We calculated the formation energy, density and volume per atom of 11 crystals of space group R3m using PBEsol as implemented in VASP. The table below collects the values. No calculation was needed for the mean atomic mass, which followed from each formula.

<table>
<tr><th>crystal</th><th>formation energy (eV/atom)</th><th>mean atomic mass (u)</th><th>density (g/cm³)</th><th>volume per atom (Å³)</th></tr>
<tr><td>Au2IBr</td><td>0.04</td><td>150.19</td><td>8.20</td><td>30.423</td></tr>
<tr><td>Y2Pt2BiSb</td><td>-1.14</td><td>149.79</td><td>10.43</td><td>23.838</td></tr>
<tr><td>HfTa4W2C7</td><td>-0.50</td><td>96.72</td><td>14.74</td><td>10.899</td></tr>
<tr><td>HfSiGe2</td><td>0.34</td><td>87.96</td><td>6.06</td><td>24.116</td></tr>
<tr><td>Al2Cu2Pt</td><td>-0.26</td><td>75.23</td><td>9.15</td><td>13.651</td></tr>
<tr><td>Nb2Co9W</td><td>-0.20</td><td>75.00</td><td>10.96</td><td>11.363</td></tr>
<tr><td>Ti2TaNbCo8</td><td>-0.29</td><td>70.09</td><td>9.75</td><td>11.938</td></tr>
<tr><td>Si3Ge4Sn</td><td>0.06</td><td>61.69</td><td>4.47</td><td>22.938</td></tr>
<tr><td>GaB6Sb2As5</td><td>0.16</td><td>53.77</td><td>5.57</td><td>16.035</td></tr>
<tr><td>In2B2AsP3</td><td>0.17</td><td>52.39</td><td>4.85</td><td>17.950</td></tr>
<tr><td>MgGeAsP</td><td>-0.07</td><td>50.71</td><td>3.56</td><td>23.636</td></tr>
</table>

The highest formation energy belonged to HfSiGe2 (0.34 eV/atom), the lowest to Y2Pt2BiSb (-1.14 eV/atom). Broadly, the crystals with the higher formation energies were those with the lower densities. Not every pair followed this tendency. HfSiGe2 had the higher formation energy (0.34 eV/atom against -0.07 eV/atom for MgGeAsP), yet its density was higher: 6.06 g/cm³ against 3.56 g/cm³. For the 3 crystals that contain germanium, the average formation energy was 0.11 eV/atom. The remaining crystals averaged -0.25 eV/atom.